Transverse speed of sound, estimated Vickers hardness and elastic constant C13 across crystals of three elements

Below you'll find 13 crystals of three elements with their transverse speed of sound, estimated Vickers hardness and elastic constant C13. These are calculated values. The method was GFN1-xTB, run in tblite.

```
crystal,structure,transverse speed of sound (km/s),estimated Vickers hardness (GPa),C13 (GPa)
Si5SnC6,P31m,5.5,18,81.08
Al4GaP5,R3m,3.9,6,35.40
Al8AsP7,R3,3.7,5,43.78
Ga3InP4,P3m1,3.0,5,38.16
Si2GeSn,P31m,2.8,5,47.24
Al4As3P,I-42m,3.0,5,55.51
Si7GeSn2,R3m,2.9,4,49.61
Al2In3P5,I-4m2,2.7,4,58.14
GaIn6P7,R3m,2.4,4,45.76
In5AsP4,I-4,2.2,3,54.19
Al6SbP5,P3m1,2.7,3,37.70
SiGe3Sn2,P3m1,1.9,3,41.71
Si9GeSn6,R3m,1.7,2,55.05
```

Knowing the elastic constant C13 of a crystal here tells you little about its transverse speed of sound. The highest elastic constant C13 belongs to Si5SnC6, with 81.08 GPa. The lowest belongs to Al4GaP5, with 35.40 GPa. 3 crystals in the table contain gallium. Their mean elastic constant C13 is 39.77 GPa, against 52.40 GPa for the others.